# Calculated formation energy and volume per atom of crystals of two elements

The following 6 crystals of two elements are listed with their formation energy and volume per atom, as calculated with MS2 in the program VASP.

```
crystal          formation energy (eV/atom)  volume per atom (Å³)
CuAg (P4/mmm)                         0.112                14.032
MnAl (P4/mmm)                        -0.137                12.678
VN (rock salt)                       -1.037                 8.642
MnGa4 (Im-3m)                        -0.195                16.581
BiSb (wurtzite)                       0.188                39.837
MgAl (Imma)                           0.021                19.007
```

As a rule, the crystals with the larger volume per atom are also those whose formation energy is higher. The trend does not hold everywhere. Compared with CuAg, MnGa4 has a larger volume per atom (16.581 Å³ against 14.032 Å³), but its formation energy is lower (-0.195 eV/atom against 0.112 eV/atom). The largest volume per atom in the table belongs to BiSb (39.837 Å³), the smallest to VN (8.642 Å³).